Volume per atom and formation energy of crystals of two elements

Calculations with WC in SIESTA 5.4.2 provide the volume per atom and formation energy of 13 crystals of two elements, which are given in the table below.

```
crystal    structure  volume per atom (Å³)  formation energy (eV/atom)
Al3Sn           Cmmm                19.406                        0.16
TaNb2    cubic Laves                18.237                        0.15
Ni3Pd     Cu3Au type                11.569                        0.04
YMg2        P6_3/mmc                25.936                        0.03
Pd3Pt     Cu3Au type                14.722                       -0.02
BP              R-3m                11.872                       -0.36
LiPd       CsCl type                12.778                       -0.39
AlAs     zinc blende                23.287                       -0.48
ZrSi       NiAs type                20.174                       -0.53
CuO         P4_2/mmc                10.736                       -0.59
CsBr        P6_3/mmc                56.647                       -2.07
CaO2            C2/c                12.198                       -2.20
MgO         P6_3/mmc                11.342                       -2.78
```

The volume per atom does not follow the formation energy in any evident way here. The largest volume per atom is found for CsBr and the smallest for CuO.